## Computed density, mean nearest-neighbour distance and formation energy of crystals that contain carbon

The table below lists density, mean nearest-neighbour distance and formation energy for 8 crystals that contain carbon, all calculated with LDA in VASP.

| crystal | density (g/cm³) | mean nearest-neighbour distance (Å) | formation energy (eV/atom) |
|---|---|---|---|
| TiSi3C4 (P3m1) | 3.462 | 1.892 | -0.16 |
| ScIn3C3 (P-6m2) | 5.930 | 2.138 | 0.99 |
| V6CN2 (P312) | 6.295 | 1.964 | -1.03 |
| Nb2Cr2SiC3 (P3m1) | 6.875 | 2.133 | -0.25 |
| VMoC2 (P4/mmm) | 7.564 | 2.104 | -0.22 |
| Ti2TaC3 (Immm) | 8.552 | 2.148 | -0.90 |
| TaVSiC (R3m) | 9.082 | 2.194 | -0.44 |
| Ta2V2SiC3 (R3m) | 9.851 | 2.156 | -0.52 |

The mean nearest-neighbour distance runs from 1.892 Å for TiSi3C4 up to 2.194 Å for TaVSiC. The mean nearest-neighbour distance and the density move in the same direction for most of these crystals, with a larger mean nearest-neighbour distance generally meaning a higher density.

The tendency does not hold for ScIn3C3 compared with VMoC2. Although the mean nearest-neighbour distance of ScIn3C3 is larger, at 2.138 Å against 2.104 Å, its density of 5.930 g/cm³ is lower than the 7.564 g/cm³ of VMoC2. ScIn3C3 and Ti2TaC3 have nearly the same mean nearest-neighbour distance (2.138 Å and 2.148 Å), but clearly different densities: 5.930 g/cm³ against 8.552 g/cm³. Whether all of these crystals can be made is not something these calculations show. A few of them exist only on paper.